**Results of a calculation of minimum direct gaps for crystals of space group Pmm2 that contain oxygen**

For this numerical experiment the minimum direct gaps of 17 crystals of space group Pmm2 that contain oxygen were calculated with WC, using GPAW 26.7.0, and the results are collected in the following table. As a preliminary step, the crystal structures had been relaxed with PBEsol, and these structures were then used unchanged. Unlike the other columns, the mean atomic mass was not calculated but derived from the formula of each crystal.

| crystal | minimum direct gap (eV) | mean atomic mass (u) |
|---|---|---|
| Sr2NbBiO6 | 2.0 | 57 |
| Sr2NbSbO6 | 1.3 | 49 |
| NaYSO | 2.0 | 40 |
| YAgSO | 1.0 | 61 |
| TiSnPb2O6 | 2.1 | 68 |
| ZrTiPb2O6 | 2.3 | 65 |
| SrZr2PbO6 | 3.4 | 57 |
| NaZr2BiO6 | 3.4 | 51 |
| BaSrZr2O6 | 3.5 | 50 |
| SrTi2PbO6 | 2.2 | 49 |
| KYSO | 1.5 | 44 |
| Zr2HfTiO8 | 2.3 | 45 |
| NaLaZr2O6 | 3.6 | 44 |
| ZrHf2TiO8 | 2.9 | 52 |
| LiInSn2O6 | 1.0 | 46 |
| HfSnPb2O6 | 2.4 | 81 |
| HfTiPb2O6 | 2.3 | 74 |

In the present set, the mean atomic mass varies without any clear dependence on the minimum direct gap. Splitting the table into the 7 crystals that contain zirconium and the rest, we obtain mean minimum direct gap values of 3.1 eV and 1.8 eV, respectively. Whether every one of these crystals can be made is not something these calculations reveal, and some of them exist only on paper.